Results for films that contain gallium: band gap, ionisation energy and electron affinity

Calculations with vdW-DF2 in SIESTA 5.4.2 give the band gap, ionisation energy and electron affinity of 6 films that contain gallium, collected in the table. Prior relaxation of the structures used r2SCAN.

| crystal | crystal structure | film | band gap (eV) | ionisation energy (eV) | electron affinity (eV) |
|---|---|---|---|---|---|
| GaIn2SbAs2(100) | Imm2 | 8.6 Å | 0.8 | 5.0 | 4.11 |
| AlGa2As2P(010) | Imm2 | 4.0 Å | 1.7 | 5.4 | 3.66 |
| LiGaSe2(110) | I-42d | 10.4 Å | 2.3 | 6.1 | 3.75 |
| ScAl2GaO6(10-10) | P-3m1 | 8.2 Å | 2.4 | 6.5 | 4.06 |
| Al4GaSb5(100) | Imm2 | 4.4 Å | 1.5 | 5.0 | 3.54 |
| GaCuSe2(110) | I-42d | 7.9 Å | 1.2 | 5.3 | 4.10 |

At the extremes of band gap lie ScAl2GaO6(10-10), with 2.4 eV, and GaIn2SbAs2(100), with 0.8 eV. A larger band gap mostly goes with a higher ionisation energy. Al4GaSb5(100) departs from this trend: its band gap of 1.5 eV exceeds the 1.2 eV of GaCuSe2(110), yet its ionisation energy of 5.0 eV is lower than the 5.3 eV of GaCuSe2(110).